Calculated density and volume per atom for 9 crystals of space group P4/mmm are tabulated here. Method: LDA, program: SIESTA 5.4.2. The mean atomic mass follows directly from the formula and is not a calculated value.

```
crystal,density (g/cm³),volume per atom (Å³),mean atomic mass (u)
CaMgF4,3.469,11.20,23.40
Al4CoNi2Ag,6.660,12.22,49.01
NiW,15.944,12.63,121.27
Pb2TeS,8.106,29.40,143.51
InAg6Au,11.820,16.84,119.88
Al2CoCu,6.296,11.63,44.11
HfInN2,11.068,12.05,80.33
TiAl,4.040,15.38,37.42
NaBr2F,3.857,21.72,50.45
```

The density spans 3.469 g/cm³ (CaMgF4) to 15.944 g/cm³ (NiW). In most cases a higher density comes with a higher mean atomic mass. Not every pair follows this. For InAg6Au the density is 11.820 g/cm³, for Pb2TeS it is 8.106 g/cm³, yet the mean atomic mass of InAg6Au, at 119.88 u, is lower than the 143.51 u of Pb2TeS. The lower density of Pb2TeS comes entirely from the room its atoms take up (29.40 Å³ each, against 16.84 Å³ for InAg6Au). Its atoms are heavier, which works the other way but not by enough.